**Computed data for point defects in crystals that contain sulfur: distance to the site's neighbours and change in volume per atom**

For 13 point defects in crystals that contain sulfur, the table gives the distance to the site's neighbours and change in volume per atom as calculated with PET-OMat-S+D3(BJ) in UPET 0.3.1.

<table>
<tr><th>crystal</th><th>crystal structure</th><th>defect</th><th>mean distance to neighbours (Å)</th><th>change in volume (%)</th></tr>
<tr><td>SnS2</td><td>CdI2 type</td><td>25% Ga, +1.6% biaxial strain in the (0001) plane</td><td>2.5148</td><td>-7.17</td></tr>
<tr><td>Rb2MnS2</td><td>Ibam</td><td>Cu-doped, cell of 30 atoms</td><td>2.4017</td><td>-1.37</td></tr>
<tr><td>CdS</td><td>zinc blende</td><td>Pd-doped, cell of 32 atoms</td><td>2.4153</td><td>-1.06</td></tr>
<tr><td>Mo2SeS3</td><td>Pmn2_1</td><td>8.33% P</td><td>2.4424</td><td>-0.75</td></tr>
<tr><td>Ga2S3</td><td>Cc</td><td>Ge-doped, cell of 30 atoms</td><td>2.2696</td><td>-0.46</td></tr>
<tr><td>WMoSe2S2</td><td>P3m1</td><td>As-doped, cell of 24 atoms</td><td>2.5499</td><td>0.31</td></tr>
<tr><td>Ga2SeS</td><td>P-6m2</td><td>Sn-doped, cell of 32 atoms</td><td>2.6101</td><td>0.93</td></tr>
<tr><td>WMoTe2S2</td><td>P3m1</td><td>8.33% Br</td><td>2.6799</td><td>1.19</td></tr>
<tr><td>W4Se7S</td><td>P3m1</td><td>Bi-doped, cell of 36 atoms</td><td>2.8593</td><td>1.27</td></tr>
<tr><td>TaCu3S4</td><td>P-43m</td><td>Bi-doped, cell of 32 atoms</td><td>2.7224</td><td>1.33</td></tr>
<tr><td>ZnS</td><td>zinc blende</td><td>12.5% Ag</td><td>2.4339</td><td>1.96</td></tr>
<tr><td>PtSnSe2S2</td><td>P3m1</td><td>25% Bi</td><td>2.7828</td><td>3.42</td></tr>
<tr><td>W4Se3S5</td><td>Cm</td><td>25% Sb</td><td>2.7243</td><td>6.47</td></tr>
</table>

As a tendency, a larger distance to the site's neighbours is found together with a larger change in volume per atom. Compared with SnS2 with 25% Ga, Ge-doped Ga2S3 has the larger change in volume per atom (-0.46 % against -7.17 %), yet its distance to the site's neighbours is smaller, at 2.2696 Å against 2.5148 Å. ZnS with 12.5% Ag and Sn-doped Ga2SeS also run counter to the trend, with change in volume per atom values of 1.96 % and 0.93 % but distance to the site's neighbours values of 2.4339 Å and 2.6101 Å, respectively, i.e., a larger change in volume per atom but a smaller distance to the site's neighbours for ZnS with 12.5% Ag. For the 4 crystals that contain tungsten, the mean distance to the site's neighbours is 2.7033 Å, compared with 2.5103 Å for the rest. Of all entries, Bi-doped W4Se7S has the largest distance to the site's neighbours and Ge-doped Ga2S3 the smallest distance to the site's neighbours, with 2.8593 Å and 2.2696 Å.